Computed mean nearest-neighbour distance, energy above the bulk and layer spacing of sheets that contain tin

The table below lists the mean nearest-neighbour distance, energy above the bulk and layer spacing of 12 sheets that contain tin. All values were calculated with PET-MAD-S 1.6+D3(BJ) in UPET 0.3.1.

```
crystal         form  mean nearest-neighbour distance (Å)  energy above the bulk (J/m²)  layer spacing (Å)
SnS2        5 layers                                2.571                           0.3               5.92
Sn2SeS3     3 layers                                2.593                           0.3               6.00
SnSe2       3 layers                                2.712                           0.3               6.18
SnSeS       3 layers                                2.628                           0.3               6.07
ZrPtSn2Se8  2 layers                                2.606                           0.3               6.12
Sn4Te3SeS4  2 layers                                2.698                           0.3               6.39
SnO         3 layers                                2.114                           0.3               5.78
PtSnSe2S2   3 layers                                2.480                           0.4               5.85
SnO2        3 layers                                2.090                           0.4               4.46
Nb2Sn3S10   2 layers                                2.485                           0.4               5.75
SnPbO2      2 layers                                2.251                           0.4               4.92
SnF4        2 layers                                1.946                           0.5               3.91
```

Of all the entries, SnSe2 shows the largest mean nearest-neighbour distance (2.712 Å), while SnF4 shows the smallest mean nearest-neighbour distance (1.946 Å). As a rule, though with some deviations, the crystals whose layer spacing is larger are also those whose mean nearest-neighbour distance is larger. One deviation concerns ZrPtSn2Se8 and SnSeS. The layer spacing is larger for ZrPtSn2Se8, at 6.12 Å against 6.07 Å, but the mean nearest-neighbour distance of ZrPtSn2Se8, 2.606 Å, is smaller than that of SnSeS, 2.628 Å.